The table below lists the mean nearest-neighbour distance, surface energy, work function and band gap of 14 films that contain magnesium, all calculated with r2SCAN in the unnamed plane-wave code.

\begin{tabular}{lrrrrrr}
\hline
crystal & crystal structure & film & mean nearest-neighbour distance (Å) & surface energy (J/m²) & work function (eV) & band gap (eV) \\
\hline
CaMg2(10-10) & P6\_3/mmc & 16.2 Å & 3.239 & 0.7 & 3.19 & 0.00 \\
MgIn3(100) & I4/mmm & 6.9 Å & 3.181 & 0.5 & 4.11 & 0.00 \\
Mg3Sn(0001) & P6\_3/mmc & 7.7 Å & 3.133 & 0.5 & 3.65 & 0.00 \\
MgTiTlAg(110) & F-43m & 7.2 Å & 2.825 & 0.9 & 4.20 & 0.00 \\
Mg2ZnAg(110) & Heusler & 11.7 Å & 2.817 & 0.8 & 4.07 & 0.00 \\
Li2Mg(100) & Cmcm & 7.3 Å & 2.813 & 0.6 & 3.29 & 0.00 \\
BaMgAgGe2(100) & I-4m2 & 6.8 Å & 2.755 & 0.9 & 3.54 & 0.00 \\
MgAl5(010) & C2/m & 8.8 Å & 2.749 & 1.0 & 3.67 & 0.00 \\
Mg2Pt(101) & I4/mcm & 10.5 Å & 2.637 & 1.2 & 3.84 & 0.00 \\
Mg2Sc6O(111) & Fm-3m & 20.8 Å & 2.439 & 1.3 & 3.89 & 0.00 \\
MgSc2N(11-20) & P6\_3/mmc & 6.4 Å & 2.323 & 1.4 & 3.16 & 0.00 \\
Mg2CdO3(10-10) & P-3m1 & 10.8 Å & 2.023 & 2.6 & 3.63 & 0.00 \\
MgB2(10-11) & P6/mmm & 6.3 Å & 1.909 & 2.0 & 3.72 & 0.00 \\
Mg4NiO5(100) & C2/m & 4.3 Å & 1.903 & 3.4 & 4.26 & 0.00 \\
\hline
\end{tabular}

The largest mean nearest-neighbour distance in the table belongs to CaMg2(10-10) (3.239 Å), the smallest to Mg4NiO5(100) (1.903 Å). On the whole, the surface energy is lower where the mean nearest-neighbour distance is larger. CaMg2(10-10) and Mg3Sn(0001) show that the rule can fail. The mean nearest-neighbour distance is larger for CaMg2(10-10) (3.239 Å) than for Mg3Sn(0001) (3.133 Å), whereas the surface energy is higher for CaMg2(10-10) (0.7 J/m²) than for Mg3Sn(0001) (0.5 J/m²). MgB2(10-11) and Mg4NiO5(100) have nearly the same mean nearest-neighbour distance (1.909 Å and 1.903 Å), but clearly different values of surface energy, 2.0 J/m² and 3.4 J/m².